Elastic constant C12, volume per atom and elastic constant C11 of crystals of two elements

The table lists elastic constant C12, volume per atom and elastic constant C11 for 10 crystals of two elements. All values were calculated with PBE in SIESTA.

\begin{tabular}{lrrrr}
\hline
crystal & structure & C12 (GPa) & volume per atom (Å³) & C11 (GPa) \\
\hline
CsF & CsCl type & 7.2 & 23.8 & 84.8 \\
InCd3 & Cu3Au type & 31.0 & 23.6 & 60.3 \\
LuMg & CsCl type & 39.4 & 25.7 & 54.7 \\
AlAs & zinc blende & 48.1 & 23.9 & 103.0 \\
ZrCu & CsCl type & 115.6 & 17.4 & 143.9 \\
TiCu & WC type & 144.1 & 14.5 & 111.7 \\
Ni3Si & Cu3Au type & 170.0 & 10.8 & 330.4 \\
NiRu & P4/mmm & 183.7 & 12.4 & 407.0 \\
OsSi & P2\_13 & 192.2 & 13.8 & 284.5 \\
TaC & P-62m & 241.5 & 12.2 & 288.7 \\
\hline
\end{tabular}

No crystal in the table exceeds LuMg in volume per atom, at 25.7 Å³. None falls below Ni3Si, at 10.8 Å³. Volume per atom and elastic constant C11 run in opposite directions, as a rule. A larger volume per atom mostly comes with a lower elastic constant C11. One exception is AlAs. Its volume per atom is larger than that of InCd3, 23.9 Å³ against 23.6 Å³. Yet its elastic constant C11 is higher, 103.0 GPa against 60.3 GPa.